### Results for crystals of three elements: mean nearest-neighbour distance and density

Listed here are mean nearest-neighbour distance and density for 11 crystals of three elements. The values were obtained from calculations with revPBE in SIESTA. The mean atomic mass was obtained from the formula, not from the calculations.

| crystal | structure | mean nearest-neighbour distance (Å) | density (g/cm³) | mean atomic mass (u) |
|---|---|---|---|---|
| TiSi3O8 | R3m | 1.646 | 1.86 | 21.68 |
| YSc7N8 | P2/m | 2.270 | 4.42 | 32.23 |
| CrSeO4 | C2/c | 1.796 | 3.31 | 32.49 |
| AlNiCu2 | F-43m | 2.526 | 7.12 | 53.19 |
| ZnCd5O6 | C2/m | 2.316 | 7.49 | 60.29 |
| TaNbN2 | Imm2 | 2.233 | 11.34 | 75.47 |
| Ta3Mo2C5 | Immm | 2.219 | 11.99 | 79.48 |
| Cd6TeS5 | P3m1 | 2.617 | 4.66 | 80.20 |
| GaAlSb2 | P-4m2 | 2.721 | 4.54 | 85.06 |
| NbReP2 | Pmm2 | 2.486 | 9.34 | 85.27 |
| CaCu2Pt3 | Cmmm | 2.693 | 11.85 | 125.40 |

GaAlSb2 shows the largest mean nearest-neighbour distance of the table and TiSi3O8 the smallest. Where the mean nearest-neighbour distance is larger, the mean atomic mass is usually higher too. An exception is seen for AlNiCu2 and Ta3Mo2C5: AlNiCu2 has the larger mean nearest-neighbour distance of the two (2.526 Å against 2.219 Å), yet its mean atomic mass is lower (53.19 u against 79.48 u). Although the mean nearest-neighbour distance is almost equal for YSc7N8 (2.270 Å) and TaNbN2 (2.233 Å), the mean atomic mass differs clearly, at 32.23 u against 75.47 u.